For 11 films that contain oxygen, the electron affinity and minimum direct gap were determined by calculation. The method was PBE0 and the code was the unnamed code. The crystal structures had previously been relaxed with PBE.

```
crystal,crystal structure,film,electron affinity (eV),minimum direct gap (eV)
MgTiO3(11-20),R-3,10.2 Å,3.02,5.3
ZrTi3O8(010),Cmmm,10.0 Å,4.82,3.8
ZnCd3O4(010),C2/m,4.9 Å,4.17,1.7
V2Cd2O7(110),C2/m,5.5 Å,3.86,4.9
ScPO4(100),I-4,5.7 Å,2.02,7.3
Mg2CdO3(10-10),P-3m1,10.8 Å,3.08,1.5
MgAlInO4(11-20),R3m,8.3 Å,3.07,4.0
Sr2TiSnO6(100),I4/m,8.5 Å,2.93,4.7
MgGeO3(001),C2/m,22.9 Å,4.00,3.8
SrCaTi2O6(100),I-42m,10.9 Å,2.75,4.9
ScAl2InO6(010),P2_1/c,5.1 Å,3.08,4.5
```

Values of the minimum direct gap range from 1.5 eV for Mg2CdO3(10-10) to 7.3 eV for ScPO4(100). A larger minimum direct gap is, for the most part, accompanied by a smaller electron affinity. V2Cd2O7(110) and MgAlInO4(11-20) run counter to this tendency. The minimum direct gap of V2Cd2O7(110) (4.9 eV) exceeds that of MgAlInO4(11-20) (4.0 eV), whereas the electron affinity of V2Cd2O7(110) (3.86 eV) is larger than that of MgAlInO4(11-20) (3.07 eV).